## Crystals of space group I4/mmm that contain tin: calculated Poisson's ratio, Debye temperature and mean nearest-neighbour distance

This table gives the Poisson's ratio, Debye temperature and mean nearest-neighbour distance for 8 crystals of space group I4/mmm that contain tin. The values come from calculations with PET-OMat-S, done in UPET.

| crystal | Poisson's ratio | elastic Debye temperature (K) | mean nearest-neighbour distance (Å) |
|---|---|---|---|
| InSn3 | 0.44 | 95.24 | 3.325 |
| Sn | 0.43 | 113.73 | 3.332 |
| NiAuSn | 0.38 | 197.16 | 2.702 |
| Nb4Sn3 | 0.30 | 329.49 | 2.938 |
| CuPdSn | 0.35 | 250.21 | 2.676 |
| AgSn3 | 0.46 | 94.88 | 3.267 |
| SnPb2SeS2 | 0.29 | 203.02 | 2.982 |
| Cd4SnSe5 | 0.29 | 232.67 | 2.857 |

As a tendency, the Debye temperature is lower in crystals whose mean nearest-neighbour distance is larger. This does not hold for every pair. Sn does not fit the pattern when set beside AgSn3. Its mean nearest-neighbour distance is larger (3.332 Å against 3.267 Å). Its Debye temperature is higher (113.73 K against 94.88 K).